Calculations with PBEsol in Quantum ESPRESSO 7.5 yield the densities of states near the Fermi level of the 18 crystals of space group Pmm2 in the table. The crystal structures had been relaxed beforehand with PBE. The mean atomic mass comes from the formula, not from the calculations.

\begin{tabular}{lrr}
\hline
crystal & DOS within 0.2 eV of the Fermi level (states/eV per atom) & mean atomic mass (u) \\
\hline
Al3Ni3Ru2 & 0.918 & 57 \\
AgIrW2 & 0.683 & 167 \\
CuIrW2 & 0.667 & 156 \\
Ta3Al3Ru2 & 0.559 & 103 \\
ZrTiTa2Si4 & 0.538 & 77 \\
PtIrW2 & 0.497 & 189 \\
ZrTi3Si4 & 0.477 & 43 \\
ZrTa3Si4 & 0.465 & 93 \\
TiNbW2Si4 & 0.462 & 78 \\
Ta3VSi4 & 0.419 & 88 \\
TaWN2 & 0.399 & 98 \\
TaMoN2 & 0.393 & 76 \\
Ta3NbSi4 & 0.374 & 94 \\
ZrHf2TiN4 & 0.352 & 69 \\
In3Cu4Sn & 0.334 & 90 \\
Ta3NbP4 & 0.177 & 95 \\
TaNbN2 & 0.062 & 75 \\
Ta3NbN4 & 0.046 & 86 \\
\hline
\end{tabular}

- In this table, the mean atomic mass and the density of states near the Fermi level show no clear connection.
- Among the crystals, 5 contain niobium. Their mean density of states near the Fermi level is 0.224 states/eV per atom, that of the others 0.515 states/eV per atom.
- No crystal in the table exceeds the density of states near the Fermi level of Al3Ni3Ru2 (0.918 states/eV per atom), and none falls below that of Ta3NbN4 (0.046 states/eV per atom).

Calculations of this kind do not show whether all of these crystals can be made, and some exist only on paper.